Calculated net spin moments per atom of crystals that contain tellurium

The table lists the net spin moments per atom of 6 crystals that contain tellurium, calculated with vdW-DF-cx in SIESTA. Before these calculations, the structures had been relaxed with PBEsol. Unlike the other columns, the mean atomic mass comes from the formula alone and was not calculated.

| crystal | structure | net moment per atom (μB) | mean atomic mass (u) |
|---|---|---|---|
| Fe2TeSe | Pmmn | 0.902 | 79.57 |
| Cr2AgTe4 | spinel | 0.780 | 103.18 |
| CrFeTeSe | P3m1 | 1.001 | 78.60 |
| MnPtTe2 | Pmma | 0.809 | 126.30 |
| CrAgTeSe | R3m | 0.750 | 91.61 |
| Mg2Mn3AlTe8 | R-3m | 0.831 | 90.09 |

- There is a general trend in the table. When the net spin moment per atom is larger, the mean atomic mass is in most cases lower.
- Compare MnPtTe2 with CrAgTeSe: the net spin moment per atom is larger for MnPtTe2 (0.809 μB) than for CrAgTeSe (0.750 μB), while the mean atomic mass of MnPtTe2 (126.30 u) is higher than that of CrAgTeSe (91.61 u). This is an exception to the tendency.
- Averaged over the 3 crystals that contain selenium, the net spin moment per atom comes to 0.884 μB, compared with 0.807 μB for the rest.